Numerical results for point defects in crystals that contain tungsten: distance to the site's neighbours and change in volume per atom

For 15 point defects in crystals that contain tungsten, the distance to the site's neighbours and change in volume per atom were calculated with PET-MAD-S 1.6+D3(BJ), using UPET 0.3.1, and are listed below.

```
crystal    crystal structure                                                              defect  mean distance to neighbours (Å)  change in volume (%)
W4Te3Se5                P3m1                                                             16.7% I                             2.79                -0.101
W2TeS3                  P3m1                                          Br-doped, cell of 24 atoms                             2.61                 1.263
WMoS4                  P-6m2                                          Sb-doped, cell of 24 atoms                             2.54                 3.308
W2Se3S                  P3m1                                          As-doped, cell of 24 atoms                             2.54                 0.433
WMoTeS3                 P3m1                                          Se-doped, cell of 24 atoms                             2.53                 1.129
WTeS                    C2/m                                                            12.5% In                             2.49                 3.811
W3SeS5                    Cm                                          Nb-doped, cell of 27 atoms                             2.47                 0.783
WMoSe2S2               P-6m2                                           V-doped, cell of 24 atoms                             2.46                -0.495
WMoSe3S               Pmn2_1                                                             16.7% P                             2.43                -2.391
WTeSe                 P6_3mc                                           P-doped, cell of 24 atoms                             2.42                -0.745
WS2                      R3m                                                             14.3% V                             2.36                -0.692
WMo3S8                  Pmm2                                                            8.33% Cr                             2.33                -0.248
WMoO4                  P-6m2  Cr-doped, +2% biaxial strain in the (0001) plane, cell of 24 atoms                             2.05                -0.576
WMo3Se5S3               P3m1                                                             11.1% N                             2.03                -0.811
WSe2                P6_3/mmc                                           C-doped, cell of 24 atoms                             2.01                -0.818
```

Of all entries, WTeS with 12.5% In has the largest change in volume per atom (3.811 %) and WMoSe3S with 16.7% P the smallest change in volume per atom (-2.391 %). As a tendency, the crystals with the larger distances to the site's neighbours also have the larger changes in volume per atom. W4Te3Se5 with 16.7% I and WTeS with 12.5% In depart from this tendency. The distance to the site's neighbours of W4Te3Se5 with 16.7% I is larger (2.79 Å against 2.49 Å), but its change in volume per atom is smaller (-0.101 % against 3.811 %).